# Maximum zone-centre phonon frequency without LO shift and mean nearest-neighbour distance across crystals of space group P3m1 that contain oxygen

Here are 8 crystals of space group P3m1 that contain oxygen, each with its maximum zone-centre phonon frequency without LO shift and mean nearest-neighbour distance. The numbers come from calculations with PBEsol, run in VASP.

```
crystal,"max. phonon at Γ, no LO shift (cm⁻¹)",mean nearest-neighbour distance (Å)
YAlO3,730,1.964
YGaO3,667,1.998
SrZrCO,566,2.153
YInO3,501,2.207
La2YScO6,593,2.271
SrMg2CO,500,2.316
HfTiSO,397,2.317
LaAgSeO,297,2.430
```

In most cases, the crystals with the larger mean nearest-neighbour distance show the lower maximum zone-centre phonon frequency without LO shift. La2YScO6 and SrZrCO go against this tendency. La2YScO6 has the larger mean nearest-neighbour distance, 2.271 Å against 2.153 Å. Yet its maximum zone-centre phonon frequency without LO shift is higher, 593 cm⁻¹ against 566 cm⁻¹.